The table below lists the mean nearest-neighbour distance and longitudinal speed of sound I have calculated so far for 10 crystals that contain zinc, using Stillinger-Weber in LAMMPS. Mean atomic masses follow from the formulas alone. They are not output of the calculations.

```
crystal               mean nearest-neighbour distance (Å)  longitudinal speed of sound (km/s)  mean atomic mass (u)
ZnHgTeS (P-4m2)                                     2.515                               3.814                   106
ZnCd3Te2Se2 (Amm2)                                  2.606                               3.848                   102
Zn3Hg3TeSe2S3 (P31m)                                2.446                               4.019                    98
Zn2HgTeS2 (P3m1)                                    2.453                               4.565                    87
Zn3CdHg2S6 (Cm)                                     2.386                               4.737                    75
Zn3Cd2Te2S3 (R3m)                                   2.464                               4.922                    77
Zn4CdS5 (I-4m2)                                     2.367                               5.067                    53
Zn2Cd2TeS3 (P3m1)                                   2.464                               5.073                    72
Zn3CdTeS3 (P3m1)                                    2.418                               5.509                    67
Zn4CdTeS4 (R3m)                                     2.398                               5.610                    63
```

Of the crystals in the table, ZnCd3Te2Se2 has the largest mean nearest-neighbour distance (2.606 Å) and Zn4CdS5 the smallest mean nearest-neighbour distance (2.367 Å). As far as I can see, the mean nearest-neighbour distance tends to follow the mean atomic mass: where the mean atomic mass is higher, the mean nearest-neighbour distance is usually larger too. The trend does not hold for Zn3Hg3TeSe2S3 and Zn2Cd2TeS3. Although the mean atomic mass of Zn3Hg3TeSe2S3 is higher (98 u compared with 72 u), its mean nearest-neighbour distance of 2.446 Å is smaller than the 2.464 Å of Zn2Cd2TeS3. The same kind of exception appears for Zn3CdHg2S6 and Zn3CdTeS3. With 75 u, the mean atomic mass of Zn3CdHg2S6 is higher than the 67 u of Zn3CdTeS3, yet the mean nearest-neighbour distance of Zn3CdHg2S6, 2.386 Å, is smaller than that of Zn3CdTeS3, 2.418 Å. Some of these crystals exist only on paper, and calculations of this kind cannot show whether each of them can be made.